Listed below are 11 crystals that contain arsenic with their degree of spin polarisation near the Fermi level and maximum atomic spin moment, as obtained from PBE calculations in Quantum ESPRESSO. Structures: relaxed with PBEsol prior to the calculations reported here.

```json
[
  {"crystal": "CrRuAs2 (Pmc2_1)", "degree of spin polarisation (%)": 2.8, "max. spin moment of an atom (μB)": 2.0},
  {"crystal": "VMnAsP (P3m1)", "degree of spin polarisation (%)": 4.8, "max. spin moment of an atom (μB)": 1.8},
  {"crystal": "VCoAs2 (Pmn2_1)", "degree of spin polarisation (%)": 4.8, "max. spin moment of an atom (μB)": 1.0},
  {"crystal": "CrCoAs2 (Pmc2_1)", "degree of spin polarisation (%)": 9.9, "max. spin moment of an atom (μB)": 1.6},
  {"crystal": "Cr2AlAs (P2_1)", "degree of spin polarisation (%)": 15.6, "max. spin moment of an atom (μB)": 1.2},
  {"crystal": "MnAs (NiAs type)", "degree of spin polarisation (%)": 16.6, "max. spin moment of an atom (μB)": 2.6},
  {"crystal": "MgVAs (Fmm2)", "degree of spin polarisation (%)": 17.9, "max. spin moment of an atom (μB)": 0.9},
  {"crystal": "Mn3Cu3Sb2As (P3m1)", "degree of spin polarisation (%)": 24.8, "max. spin moment of an atom (μB)": 3.8},
  {"crystal": "VNiAs2 (Pmn2_1)", "degree of spin polarisation (%)": 35.7, "max. spin moment of an atom (μB)": 0.7},
  {"crystal": "Mn3NiAs (P4/mmm)", "degree of spin polarisation (%)": 48.5, "max. spin moment of an atom (μB)": 3.8},
  {"crystal": "CoAuAs (P-62m)", "degree of spin polarisation (%)": 60.3, "max. spin moment of an atom (μB)": 1.0}
]
```

Across the table, the degree of spin polarisation near the Fermi level ranges from 2.8 % for CrRuAs2 to 60.3 % for CoAuAs. Between degree of spin polarisation near the Fermi level and maximum atomic spin moment there is no evident correlation here.